Listed below are 11 crystals of space group P-4m2 together with their density and volume per atom. These values were obtained from calculations with CHGNet 0.3.0 performed in the chgnet package.

```
crystal      density (g/cm³)  volume per atom (Å³)
In2SbAs                  5.4                 32.78
GaInAs2                  5.2                 26.68
Ca3Hf3Cd2C2              7.1                 21.24
Si3Ge                    3.1                 21.18
Ga2PN                    4.8                 16.01
LaNbO4                   6.4                 12.84
LaTaO4                   8.4                 12.68
Co3Ni3Pt2               12.7                 12.15
GaAlN2                   4.6                 11.17
HfVO4                    7.4                 11.00
NbAlO4                   4.9                 10.29
```

Ordering the crystals by volume per atom did not bring their density into any evident pattern. The density of each crystal equalled its mean atomic mass over its volume per atom, where a mass in u divided by a volume in Å³, times 1.6605, gave the value in g/cm³. Separating the 4 crystals that contain oxygen from the others gave a mean volume per atom of 11.70 Å³ for the former and 20.17 Å³ for the latter.